Table of surface energy and mean nearest-neighbour distance for films with (11-20) faces

This table gives the surface energy and mean nearest-neighbour distance for 11 films with (11-20) faces. The values come from calculations with MACE-MPA-0, done in MACE.

| crystal | crystal structure | film | surface energy (J/m²) | mean nearest-neighbour distance (Å) |
|---|---|---|---|---|
| SrMg2As2(11-20) | P-3m1 | 8.8 Å | 0.744 | 2.7407 |
| GeSnTeSe(11-20) | R3m | 8.4 Å | 0.221 | 2.7228 |
| Mg2SeS(11-20) | R-3m | 5.6 Å | 0.777 | 2.5992 |
| IrMo(11-20) | WC type | 5.5 Å | 3.000 | 2.5789 |
| In2AsP(11-20) | P3m1 | 6.3 Å | 0.467 | 2.5693 |
| FeCo(11-20) | WC type | 6.2 Å | 2.326 | 2.4438 |
| CaCu2S2(11-20) | P-3m1 | 3.8 Å | 0.450 | 2.3689 |
| AlCo(11-20) | WC type | 8.1 Å | 1.881 | 2.3548 |
| ZrHfNbN3(11-20) | P3m1 | 4.8 Å | 2.376 | 2.1674 |
| Si2GeC(11-20) | P3m1 | 8.7 Å | 0.656 | 2.0182 |
| CoPdO2(11-20) | R-3m | 5.7 Å | 0.873 | 1.9153 |

At the top of the range in surface energy stands IrMo(11-20), with 3.000 J/m². At the bottom stands GeSnTeSe(11-20), with 0.221 J/m². In this table, the mean nearest-neighbour distance and the surface energy show no clear relation. Compare Mg2SeS(11-20) with IrMo(11-20). Their values of mean nearest-neighbour distance are close, at 2.5992 Å and 2.5789 Å. Their values of surface energy are not: 0.777 J/m² and 3.000 J/m².